A table of mean nearest-neighbour distance and density of states near the Fermi level for crystals that contain antimony

We calculated the mean nearest-neighbour distance and density of states near the Fermi level of 10 crystals that contain antimony using rev-vdW-DF2 as implemented in VASP. The table below collects the values.

| crystal | structure | mean nearest-neighbour distance (Å) | DOS within 0.2 eV of the Fermi level (states/eV per atom) |
|---|---|---|---|
| CuGeSb2Te5 | P3m1 | 2.9298 | 0.5 |
| GaGeSbTe4 | R3m | 2.9218 | 0.4 |
| SiSbI | P3m1 | 2.8165 | 0.5 |
| Ga2SbBr | P-6m2 | 2.6831 | 0.2 |
| GePbSbAs | R3m | 2.6429 | 0.4 |
| VSbS4 | P-6m2 | 2.5208 | 0.6 |
| MoSbS3 | P3m1 | 2.4963 | 0.5 |
| WSbS3 | P3m1 | 2.4367 | 0.6 |
| CrSbS3 | P3m1 | 2.4143 | 0.4 |
| Ga4SbN3 | P3m1 | 2.0597 | 0.1 |

The largest mean nearest-neighbour distance belonged to CuGeSb2Te5 (2.9298 Å), the smallest to Ga4SbN3 (2.0597 Å). The mean nearest-neighbour distances did not follow the densities of states near the Fermi level in any evident way. Down the group, the mean nearest-neighbour distance followed no single direction, as the series CrSbS3 2.4143 Å, MoSbS3 2.4963 Å, WSbS3 2.4367 Å shows.